# Notes on distance to the site's neighbours and substitution energy in antimony-doped crystals

For each of 13 antimony-doped crystals, the distance to the site's neighbours and substitution energy were calculated with PBEsol, using GPAW, and are entered in the table.

```
crystal,crystal structure,defect,mean distance to neighbours (Å),substitution energy (eV)
Si5SnC6,P3m1,"Sb-doped, cell of 48 atoms",2.0830,1.28
Sn3TeSe2,P-3m1,"Sb-doped, cell of 24 atoms",3.0367,0.73
BeSe,zinc blende,"Sb-doped, cell of 54 atoms",2.3714,3.43
SiSnC,P3m1,"Sb-doped, cell of 24 atoms",2.1843,1.30
GaCuTe2,I-42d,"Sb-doped, cell of 32 atoms",2.5551,0.75
Si3Ge2Sn,P3m1,"Sb-doped, cell of 24 atoms",2.6069,0.41
TiSeS,–,"Sb-doped, sheet, cell of 36 atoms",2.8192,2.52
YFe2Si2,I4/mmm,"Sb-doped, cell of 25 atoms",2.4634,1.24
ZnCd3Se4,P-43m,"Sb-doped, cell of 32 atoms",2.6759,2.26
SnPb3Te4,P4/mmm,"Sb-doped, cell of 32 atoms",3.1267,1.08
SiGe2,I-4m2,"Sb-doped, cell of 30 atoms",2.6315,0.88
Hf3Sn3N8,R-3m,"Sb-doped, cell of 28 atoms",2.1488,0.81
SiGe,Imm2,"Sb-doped, cell of 32 atoms",2.6034,0.74
```

Range of substitution energy: from 0.41 eV for Sb-doped Si3Ge2Sn up to 3.43 eV for Sb-doped BeSe. In this table the substitution energy and the distance to the site's neighbours show no clear relation. The 4 crystals that contain selenium have a mean substitution energy of 2.23 eV, the others one of 0.94 eV.